This section collects the change in volume per atom and maximum gap near the Fermi level of 8 point defects in crystals that contain carbon. Every value was obtained from PBEsol calculations carried out in VASP 6.6.1.

\begin{tabular}{lrrrr}
\hline
crystal & crystal structure & defect & change in volume (\%) & max. gap near the Fermi level (eV) \\
\hline
C & I4\_1/amd & B-doped, −1\% biaxial strain in the (001) plane, cell of 32 atoms & 0.565 & 3.670 \\
NaC & I4\_1/acd & 6.25\% Sr & 1.675 & 3.000 \\
Si5SnC6 & Cm & In-doped, cell of 36 atoms & 2.421 & 1.990 \\
SiC & Cmc2\_1 & P-doped, +2\% biaxial strain in the (11-20) plane, cell of 32 atoms & 1.461 & 0.996 \\
In2CS & P3m1 & 12.5\% Ti, +1\% biaxial strain in the (0001) plane & -1.213 & 0.525 \\
TiSiC2 & P3m1 & B-doped, cell of 36 atoms & -1.763 & 0.444 \\
HfSiC2 & P3m1 & La-doped, cell of 48 atoms & 1.537 & 0.333 \\
ScAlCO & R-3m & As-doped, cell of 32 atoms & 3.721 & 0.224 \\
\hline
\end{tabular}

The two ends of the range in change in volume per atom are marked by As-doped ScAlCO, with 3.721 %, and by B-doped TiSiC2, with -1.763 %. No clear relation between the maximum gap near the Fermi level and the change in volume per atom is apparent in this table.